## Fermi velocity and lattice parameter a of crystals with the zinc-blende structure

The table lists the Fermi velocity and lattice parameter a of 13 crystals with the zinc-blende structure, calculated with PBEsol in the unnamed code.

\begin{tabular}{lrr}
\hline
crystal & mean Fermi velocity (×10⁵ m/s) & a (Å) \\
\hline
GePb & 8.284 & 6.33 \\
TlBi & 7.329 & 6.85 \\
PtGe & 9.429 & 5.55 \\
NiGe & 7.846 & 5.24 \\
TaC & 6.965 & 4.79 \\
NaSb & 3.194 & 6.87 \\
WN & 4.728 & 4.62 \\
FeN & 3.715 & 4.18 \\
MoN & 3.880 & 4.60 \\
LuSe & 5.992 & 6.16 \\
PdGe & 9.254 & 5.55 \\
TaN & 4.094 & 4.71 \\
TaGe & 3.832 & 5.78 \\
\hline
\end{tabular}

Across these crystals, Fermi velocity and lattice parameter a do not follow each other in any clear way. MoN and TaGe have nearly the same Fermi velocity (3.880 ×10⁵ m/s and 3.832 ×10⁵ m/s) but clearly different lattice parameter a: 4.60 Å against 5.78 Å. Mean Fermi velocity: 4.104 ×10⁵ m/s for the 4 crystals that contain nitrogen, 6.903 ×10⁵ m/s for the others. Down the group, the Fermi velocity rises step by step: NiGe 7.846 ×10⁵ m/s, PdGe 9.254 ×10⁵ m/s, PtGe 9.429 ×10⁵ m/s.